The table below lists the volume per atom and degree of spin polarisation near the Fermi level of 11 crystals with the Heusler structure, all calculated with PBE in VASP 6.6.1.

```
crystal,volume per atom (Å³),degree of spin polarisation (%)
Sr2NdIn,37.92,71.11
LiErHg2,23.15,61.85
VPd2Pb,17.57,55.26
TiAl2Ni,14.19,12.24
MnFe2Ge,11.52,94.08
TiAl2Pt,15.19,64.30
Li2DyIn,21.18,94.08
VCo2Pb,14.36,88.21
Mn2FeIr,12.68,82.26
Cr2TlCo,15.62,56.33
NbMnRu2,14.84,67.48
```

Looking down the volume per atom column, the largest value belongs to Sr2NdIn (37.92 Å³) and the smallest to MnFe2Ge (11.52 Å³). In this table, the volume per atom and the degree of spin polarisation near the Fermi level show no clear relation. Look at TiAl2Ni (volume per atom 14.19 Å³, degree of spin polarisation near the Fermi level 12.24 %) and VCo2Pb (volume per atom 14.36 Å³, degree of spin polarisation near the Fermi level 88.21 %): close in the one, clearly apart in the other.